The following table gathers calculated outward shift of the neighbours, maximum shift of a host atom and maximum atomic spin moment for 8 point defects in crystals that contain gallium. The calculations were performed in VASP 6.6.1 at the PBEsol level.

\begin{tabular}{lrrrrr}
\hline
crystal & crystal structure & defect & mean outward shift of neighbours (Å) & max. shift of a host atom (Å) & max. spin moment of an atom (μB) \\
\hline
Al2GaInP4 & R3m & Al vacancy (site 2 of 2), cell of 31 atoms & -0.037 & 0.128 & 0.19 \\
MgGaInO4 & R3m & Mg-on-Ga antisite, cell of 28 atoms & 0.065 & 0.107 & 0.21 \\
AlGa2InO6 & R3 & Ga vacancy (site 2 of 2), cell of 39 atoms & 0.175 & 0.249 & 0.33 \\
Sc2GaInO6 & R3 & Ga vacancy, cell of 39 atoms & 0.237 & 0.326 & 0.38 \\
Al5GaN6 & P31m & Al vacancy (site 2 of 2), cell of 35 atoms & 0.186 & 0.203 & 0.43 \\
GaInN2 & P3m1 & In vacancy (site 1 of 3), cell of 35 atoms & 0.084 & 0.197 & 0.48 \\
GaIn3N4 & P3m1 & In vacancy (site 1 of 6), cell of 47 atoms & 0.149 & 0.193 & 0.48 \\
Al2Ga2SiO8 & C2/m & Al vacancy, cell of 25 atoms & 0.158 & 0.242 & 0.54 \\
\hline
\end{tabular}

There is a general tendency for the maximum shift of a host atom to be larger in those crystals whose outward shift of the neighbours is larger. Compare the Mg-on-Ga antisite in MgGaInO4 with the Al vacancy in Al2GaInP4. With 0.065 Å against -0.037 Å, the Mg-on-Ga antisite in MgGaInO4 has a larger outward shift of the neighbours, yet its maximum shift of a host atom of 0.107 Å is smaller than the 0.128 Å of the Al vacancy in Al2GaInP4. The maximum shift of a host atom is largest for the Ga vacancy in Sc2GaInO6, with 0.326 Å, and smallest for the Mg-on-Ga antisite in MgGaInO4, with 0.107 Å.